### Crystals with the spinel structure that contain sulfur: maximum atomic spin moments

The table below gives the maximum atomic spin moments of 7 crystals with the spinel structure that contain sulfur, calculated with LDA in GPAW. Prior to these calculations, all structures had been relaxed using PBEsol. The mean atomic mass listed here requires no calculation beyond averaging the atomic masses in the formula.

```
crystal  mean atomic mass (u)  max. spin moment of an atom (μB)
Cr2FeS4                 41.15                             2.582
Cr2NiS4                 41.56                             2.212
Cr2CuS4                 42.25                             2.406
ZnCr2S4                 42.52                             2.640
V2HgS4                  61.53                             1.688
Cr2HgS4                 61.83                             2.653
Fe2HgS4                 62.93                             0.811
```

The largest maximum atomic spin moment in the table belongs to Cr2HgS4 (2.653 μB). The smallest maximum atomic spin moment belongs to Fe2HgS4 (0.811 μB). Within this set, knowing the maximum atomic spin moment of a crystal says little about its mean atomic mass.